The table lists elastic constant C44, elastic constant C12 and formation energy for 8 crystals that contain tin, calculated with LDA in SIESTA.

```
crystal	structure	C44 (GPa)	C12 (GPa)	formation energy (eV/atom)
SiSnC2	R3m	105.24	87.9	0.431
SnO2	P4_2/mnm	83.50	172.3	-1.914
MnNi2Sn	Heusler	70.79	174.2	-0.064
TiSnPb2O6	Fm-3m	49.56	123.9	-2.284
AuSn	NiAs type	33.20	95.5	-0.124
ScSn3As4	Pm-3m	27.93	25.6	-0.367
SnTeSe	P3m1	12.37	43.6	-0.224
ScGe4Sn3	Pm-3m	4.84	38.1	-0.007
```

SiSnC2 has the highest formation energy in the table, 0.431 eV/atom, and TiSnPb2O6 the lowest, -2.284 eV/atom. Knowing the formation energy of an entry says little about its elastic constant C12 in this table.